## Data for crystals that contain nickel: shear modulus, longitudinal speed of sound, density and formation energy

This table contains calculated shear modulus, longitudinal speed of sound, density and formation energy for 20 crystals that contain nickel. Method: SevenNet-0. Code: SevenNet.

\begin{tabular}{lrrrrr}
\hline
crystal & structure & shear modulus (GPa) & longitudinal speed of sound (km/s) & density (g/cm³) & formation energy (eV/atom) \\
\hline
Co2NiRuSi8 & R3m & 13.27 & 5.796 & 5.13 & -0.436 \\
Al3NiAg & P3m1 & 25.88 & 5.297 & 5.20 & -0.322 \\
ZnNiTe2 & R3m & 8.60 & 2.986 & 6.00 & -0.278 \\
BaZrNi2Sb2 & R3m & 21.92 & 3.636 & 6.57 & -0.713 \\
NiGe2 & fluorite & 17.26 & 4.160 & 7.13 & -0.217 \\
Ni3IrSi4 & Pm & 42.66 & 5.451 & 7.81 & -0.576 \\
TiNi3 & Cu3Au type & 59.23 & 5.956 & 7.92 & -0.479 \\
Al3CoNiPt & P4mm & 26.77 & 4.915 & 8.48 & -0.758 \\
NiPdB & Pmn2\_1 & 20.24 & 5.144 & 8.64 & -0.188 \\
NiPt3S4 & Pmmm & 21.05 & 4.061 & 8.72 & -0.407 \\
Fe2Co3Ni3 & P4mm & 44.10 & 4.928 & 8.73 & -0.021 \\
Co2NiCu & P-6m2 & 65.22 & 5.924 & 8.90 & 0.068 \\
Al3NiRhIr & P3m1 & 24.33 & 4.959 & 9.05 & -0.917 \\
Fe2Ni5Pd & Pmmm & 52.73 & 5.078 & 9.14 & 0.004 \\
NiCu2Ag & P4mm & 30.12 & 4.378 & 9.29 & 0.103 \\
MnCoNi5Ir & Pmmm & 61.40 & 5.042 & 10.81 & 0.000 \\
NiCu2Pt & C2/m & 52.29 & 4.601 & 12.43 & -0.096 \\
CoNi2Pt & Pmm2 & 70.07 & 5.022 & 12.68 & -0.027 \\
MnNiPtRu & Pmmm & 64.63 & 4.691 & 12.90 & -0.110 \\
Fe2CoNi2Pt3 & Cmmm & 59.15 & 4.124 & 14.09 & -0.110 \\
\hline
\end{tabular}

No crystal in the table exceeds CoNi2Pt in shear modulus (70.07 GPa), and none falls below ZnNiTe2 (8.60 GPa). The table shows a broad positive relation between shear modulus and density: a higher shear modulus usually accompanies a higher density. The trend does not hold for TiNi3 relative to Al3NiRhIr: shear modulus 59.23 GPa against 24.33 GPa, density 7.92 g/cm³ against 9.05 g/cm³. The crystal with the higher shear modulus thus has the lower density. Although Co2NiCu and MnNiPtRu nearly agree in shear modulus, at 65.22 GPa and 64.63 GPa, their values of density are distinct: 8.90 g/cm³ and 12.90 g/cm³.